Below are surface energy relative to the bulk and H2 and minimum direct gap of 7 films with (110) faces. All values come from PBEsol calculations run in VASP.

| crystal | crystal structure | film | surface energy against bulk and H2 (J/m²) | minimum direct gap (eV) |
|---|---|---|---|---|
| SiC(110) | zinc blende | 10.8 Å, H-capped | −0.031 | 1.8 |
| SiGe(110) | zinc blende | 11.8 Å, H-capped | 0.244 | 0.9 |
| GeSn(110) | zinc blende | 8.7 Å, H-capped | 0.418 | 0.8 |
| Si(110) | diamond | 7.7 Å, H-capped | 0.180 | 1.1 |
| C(110) | diamond | 22.7 Å, H-capped | −0.796 | 2.0 |
| SnC(110) | zinc blende | 3.6 Å, H-capped | −0.236 | 3.3 |
| Sn(110) | diamond | 9.3 Å, H-capped | 0.479 | 0.5 |

Where the minimum direct gap is larger, the surface energy relative to the bulk and H2 is lower in most cases. Not every pair follows this. For SnC(110) the minimum direct gap is 3.3 eV, for C(110) it is 2.0 eV, yet the surface energy relative to the bulk and H2 of SnC(110), at −0.236 J/m², is higher than the −0.796 J/m² of C(110).